Using the unnamed code, the volume per atom and density were calculated at the r2SCAN level for 16 crystals of space group P4/mmm, and the values are summarised in the following table. It should be borne in mind that the mean atomic mass is determined by the formula and not by the calculations.

```json
[
  {"crystal": "W3Mo", "mean atomic mass (u)": 161.87, "volume per atom (Å³)": 15.8, "density (g/cm³)": 17.0},
  {"crystal": "AlInPt5", "mean atomic mass (u)": 159.60, "volume per atom (Å³)": 16.3, "density (g/cm³)": 16.3},
  {"crystal": "AlCuPt2", "mean atomic mass (u)": 120.17, "volume per atom (Å³)": 13.8, "density (g/cm³)": 14.5},
  {"crystal": "In2Ir", "mean atomic mass (u)": 140.62, "volume per atom (Å³)": 20.4, "density (g/cm³)": 11.5},
  {"crystal": "InNiCuAg", "mean atomic mass (u)": 86.23, "volume per atom (Å³)": 14.8, "density (g/cm³)": 9.7},
  {"crystal": "NbCu6Mo", "mean atomic mass (u)": 71.27, "volume per atom (Å³)": 12.8, "density (g/cm³)": 9.2},
  {"crystal": "Ba2HfPbO6", "mean atomic mass (u)": 75.63, "volume per atom (Å³)": 15.1, "density (g/cm³)": 8.3},
  {"crystal": "LiBi", "mean atomic mass (u)": 107.96, "volume per atom (Å³)": 23.9, "density (g/cm³)": 7.5},
  {"crystal": "Ti6AgAu", "mean atomic mass (u)": 74.01, "volume per atom (Å³)": 16.8, "density (g/cm³)": 7.3},
  {"crystal": "GaInTe2", "mean atomic mass (u)": 109.94, "volume per atom (Å³)": 28.0, "density (g/cm³)": 6.5},
  {"crystal": "Ba4Zr3SnO12", "mean atomic mass (u)": 56.68, "volume per atom (Å³)": 14.7, "density (g/cm³)": 6.4},
  {"crystal": "Cs2AuSbBr6", "mean atomic mass (u)": 106.40, "volume per atom (Å³)": 35.9, "density (g/cm³)": 4.9},
  {"crystal": "Ca2TiNbO6", "mean atomic mass (u)": 31.69, "volume per atom (Å³)": 12.2, "density (g/cm³)": 4.3},
  {"crystal": "CsLiCdF4", "mean atomic mass (u)": 46.89, "volume per atom (Å³)": 19.7, "density (g/cm³)": 4.0},
  {"crystal": "Li5MoP2N", "mean atomic mass (u)": 22.96, "volume per atom (Å³)": 12.6, "density (g/cm³)": 3.0},
  {"crystal": "LiSc", "mean atomic mass (u)": 25.95, "volume per atom (Å³)": 22.3, "density (g/cm³)": 1.9}
]
```

In general, the mean atomic mass tends to be higher where the density is higher. NbCu6Mo and GaInTe2 depart from this pattern: with 9.2 g/cm³ against 6.5 g/cm³, NbCu6Mo has the higher density, yet its mean atomic mass of 71.27 u is lower than the 109.94 u found for GaInTe2. The volume per atom of GaInTe2, 28.0 Å³, exceeds that of NbCu6Mo, 12.8 Å³, by enough to outweigh its heavier atoms, so GaInTe2 is the less dense crystal.